## Elastic constant C13, elastic constant C44 and density in a set of crystals of space group P-6m2

Below are elastic constant C13, elastic constant C44 and density for 16 crystals of space group P-6m2. They come from calculations with PET-OMat-S, carried out in UPET.

| crystal | C13 (GPa) | C44 (GPa) | density (g/cm³) |
|---|---|---|---|
| NiIrRu2 | 173 | 102.9 | 14.1 |
| NbRu4MoC6 | 183 | 97.7 | 9.1 |
| ZrNi6Si4 | 136 | 93.8 | 6.8 |
| MnIn2FeO6 | 108 | 80.8 | 5.9 |
| Co3Cu5Ru2 | 95 | 62.5 | 9.6 |
| Ti4AlCdC2 | 46 | 54.2 | 5.0 |
| Co3Ge2 | 103 | 52.7 | 8.2 |
| Ni3Ge2 | 94 | 40.9 | 8.1 |
| Cu2AuSn | 75 | 27.4 | 10.1 |
| LaNiAg | 50 | 19.6 | 7.5 |
| In2CuAg | 25 | 17.0 | 8.4 |
| Y2Mn2N3Cl3 | 15 | 13.1 | 4.0 |
| VIn2CS | 26 | 8.5 | 5.6 |
| V6BiSb | 64 | 8.5 | 8.2 |
| KSnAsCl2 | 8 | 6.1 | 3.0 |
| RbKSr6 | 2 | 3.9 | 2.3 |

On the whole, the density rises with the elastic constant C13: where the elastic constant C13 is higher, the density is mostly higher too. MnIn2FeO6 and In2CuAg go against this tendency. MnIn2FeO6 has the higher elastic constant C13 (108 GPa against 25 GPa), yet its density is lower (5.9 g/cm³ against 8.4 g/cm³).